# Results for crystals of space group Cm that contain arsenic, band gaps

For 7 crystals of space group Cm that contain arsenic, I calculated band gaps with PBEsol in GPAW 26.7.0, and the table collects them. All calculations start from structures already relaxed with r2SCAN. The column for mean atomic mass doesn't depend on the calculations at all, only on the formula.

```
crystal,mean atomic mass (u),band gap (eV)
Al5As4P,47,1.3
B4As3P,37,1.1
Ga5As4P,68,0.7
Al5Ga6InSb9As3,83,0.2
Ga3In3Sb5As,103,0.0
In2CdSnAs3P,90,0.0
In5As4P,90,0.0
```

There is a tendency for mean atomic mass and band gap to move in opposite directions: where the mean atomic mass is higher, the band gap is usually smaller. Not every crystal follows the trend. For Al5As4P the mean atomic mass is 47 u, higher than the 37 u of B4As3P, and still its band gap (1.3 eV) is larger than that of B4As3P (1.1 eV). Splitting the table, the 4 crystals that contain indium average 0.1 eV in band gap, and the others 1.0 eV. As a rule, PBEsol underestimates band gaps compared with measurement.